Below are calculated shear modulus and longitudinal speed of sound for 9 crystals of space group Cmmm. The calculations used PET-OMAD-S and ran in UPET.

```
crystal      shear modulus (GPa)  longitudinal speed of sound (km/s)
ZrTa                          18                                 3.6
BaSrAl8                       20                                 4.9
Cd2SnPbS4                     26                                 3.9
Zr4ZnAg                       26                                 4.2
W2MoS9                        35                                 5.6
ScZrCo4Si4                   100                                 7.1
TaNbW12                      106                                 4.7
Y2Sc4AlGaN8                  126                                 8.4
Zr4C3O                       135                                 7.5
```

At the top for longitudinal speed of sound stands Y2Sc4AlGaN8, with 8.4 km/s. At the bottom stands ZrTa, with 3.6 km/s. Sort the crystals by shear modulus, and the longitudinal speed of sound mostly climbs along with it. TaNbW12 and W2MoS9 go against the trend. The shear modulus is 106 GPa for TaNbW12 and 35 GPa for W2MoS9. But the longitudinal speed of sound is 4.7 km/s for TaNbW12 and 5.6 km/s for W2MoS9, so it is lower for TaNbW12.